The values below are calculated, not measured. They give the density, mean nearest-neighbour distance and formation energy of 10 crystals that contain tellurium, from MACE-MPA-0 runs in MACE. The calculations do not give the mean atomic mass. We obtain it from the formula.

```json
[
  {"crystal": "BeTeO4 (I-4)", "density (g/cm³)": 3.75, "mean nearest-neighbour distance (Å)": 1.668, "mean atomic mass (u)": 33.4, "formation energy (eV/atom)": -1.55},
  {"crystal": "RbYTe2 (P6_3/mmc)", "density (g/cm³)": 4.67, "mean nearest-neighbour distance (Å)": 3.262, "mean atomic mass (u)": 107.4, "formation energy (eV/atom)": -1.43},
  {"crystal": "Sc2AsTe (R-3m)", "density (g/cm³)": 5.27, "mean nearest-neighbour distance (Å)": 2.783, "mean atomic mass (u)": 73.1, "formation energy (eV/atom)": -1.32},
  {"crystal": "Zn4TeO3 (P-43m)", "density (g/cm³)": 5.89, "mean nearest-neighbour distance (Å)": 2.119, "mean atomic mass (u)": 54.6, "formation energy (eV/atom)": -1.10},
  {"crystal": "Na2Te (Pnma)", "density (g/cm³)": 3.23, "mean nearest-neighbour distance (Å)": 3.120, "mean atomic mass (u)": 57.9, "formation energy (eV/atom)": -0.93},
  {"crystal": "GaInTe2 (I222)", "density (g/cm³)": 5.83, "mean nearest-neighbour distance (Å)": 2.913, "mean atomic mass (u)": 109.9, "formation energy (eV/atom)": -0.29},
  {"crystal": "Mn2TeSe (P3m1)", "density (g/cm³)": 4.43, "mean nearest-neighbour distance (Å)": 2.619, "mean atomic mass (u)": 79.1, "formation energy (eV/atom)": -0.27},
  {"crystal": "GeSnTe2 (R-3m)", "density (g/cm³)": 6.23, "mean nearest-neighbour distance (Å)": 3.064, "mean atomic mass (u)": 111.6, "formation energy (eV/atom)": -0.20},
  {"crystal": "MnCdTe2 (P4/mmm)", "density (g/cm³)": 6.50, "mean nearest-neighbour distance (Å)": 2.994, "mean atomic mass (u)": 105.6, "formation energy (eV/atom)": -0.18},
  {"crystal": "Ge2BiSbTe4Se (Cm)", "density (g/cm³)": 6.08, "mean nearest-neighbour distance (Å)": 2.832, "mean atomic mass (u)": 118.4, "formation energy (eV/atom)": -0.15}
]
```

- The formation energy ranges from -1.55 eV/atom for BeTeO4 to -0.15 eV/atom for Ge2BiSbTe4Se.
- As a rule, the formation energy is higher where the mean atomic mass is higher. The rule does not always hold.
- Among the departures from this tendency is RbYTe2. Its mean atomic mass of 107.4 u exceeds the 57.9 u of Na2Te, whereas its formation energy (-1.43 eV/atom) is lower than the -0.93 eV/atom found for Na2Te.
- RbYTe2 and MnCdTe2 have nearly the same mean atomic mass: 107.4 u and 105.6 u. Their formation energy differs clearly, -1.43 eV/atom against -0.18 eV/atom.